# Calculated band gaps for crystals of three elements

The table covers 14 crystals of three elements. Its columns give the band gaps, computed with HSEsol in VASP. The calculations used structures already relaxed with a different method, PBE. One column is different: the mean atomic mass is taken from the formula, not from the calculations.

| crystal | mean atomic mass (u) | band gap (eV) |
|---|---|---|
| Ca3GeO (Pm-3m) | 41.8 | 0.483 |
| YSc2N3 (P-3m1) | 36.8 | 0.858 |
| Zr3TiSe8 (Amm2) | 79.4 | 1.233 |
| Sc2GaN3 (P-3m1) | 33.6 | 1.851 |
| Al5AsP4 (R3m) | 33.4 | 1.927 |
| Sc2InN3 (Immm) | 41.1 | 2.190 |
| AlInO3 (Cm) | 38.0 | 3.097 |
| CsPbI3 (Pnma) | 144.2 | 3.167 |
| MgZnO2 (R3m) | 30.4 | 3.172 |
| NaYbS2 (R-3m) | 65.0 | 3.228 |
| ZrTiO4 (I-4m2) | 33.8 | 3.586 |
| K2NiF6 (Fm-3m) | 27.9 | 4.129 |
| LiTaO3 (R3c) | 47.2 | 5.119 |
| La3YO6 (P3m1) | 60.2 | 5.389 |

There is no clear link between band gap and mean atomic mass in this table. Split the table in two. The 3 crystals that contain nitrogen have a mean band gap of 1.633 eV. The others have a mean of 3.139 eV. CsPbI3 has a band gap of 3.167 eV, and MgZnO2 one of 3.172 eV. That is nearly the same. Yet the mean atomic mass is 144.2 u for CsPbI3 and 30.4 u for MgZnO2.